Here we turn to 12 point defects in crystals that contain tellurium, whose gap between filled and empty levels and defect formation energy were calculated with r2SCAN+D3(BJ). All calculations were made in VASP 6.6.1, and the table below sets out the results.

| crystal | crystal structure | defect | gap between filled and empty levels (eV) | defect formation energy (eV) |
|---|---|---|---|---|
| AlGa2Te3 | C2/m | Xe interstitial, cell of 37 atoms | 0.8 | 3.70 |
| BiSbTe2Se | R3m | Se vacancy (6-fold site), cell of 29 atoms | 0.6 | 2.27 |
| Mo2TeSeS2 | P3m1 | Te-on-S antisite (site 2 of 2), cell of 24 atoms | 0.5 | 1.23 |
| BiSb3Te5Se | R3m | Se-on-Te antisite (site 4 of 5), cell of 30 atoms | 0.5 | -0.13 |
| Ga2In2TeSe3 | R3m | Te-on-Se antisite (site 3 of 3), cell of 32 atoms | 0.5 | 0.38 |
| BiSb5Te9 | Cm | Te vacancy (site 4 of 9), cell of 29 atoms | 0.4 | 1.57 |
| Bi3SbTe4Se2 | R3m | Se vacancy (site 1 of 2), cell of 29 atoms | 0.3 | 1.81 |
| Mo4Te3S5 | P3m1 | Mo vacancy (site 1 of 4), cell of 35 atoms | 0.0 | 4.14 |
| Mo4Te3Se4S | P3m1 | S vacancy, cell of 47 atoms | 0.0 | 3.71 |
| ScSb3Te4Se2 | Pm | Sb vacancy (site 2 of 3), cell of 29 atoms | 0.0 | 1.72 |
| PbBi4Te7 | P-3m1 | Te-on-Bi antisite (site 2 of 2), cell of 36 atoms | 0.0 | 1.59 |
| GaIn3Te2Se2 | P3m1 | Ga interstitial, cell of 33 atoms | 0.0 | 1.46 |

The defect formation energy spans a range from -0.13 eV for the Se-on-Te antisite in BiSb3Te5Se up to 4.14 eV for the Mo vacancy in Mo4Te3S5. The gap between filled and empty levels and the defect formation energy do not appear to be related in any clear way for these crystals. All defects considered here are neutral. Their energies refer to exchange of atoms with the pure elements.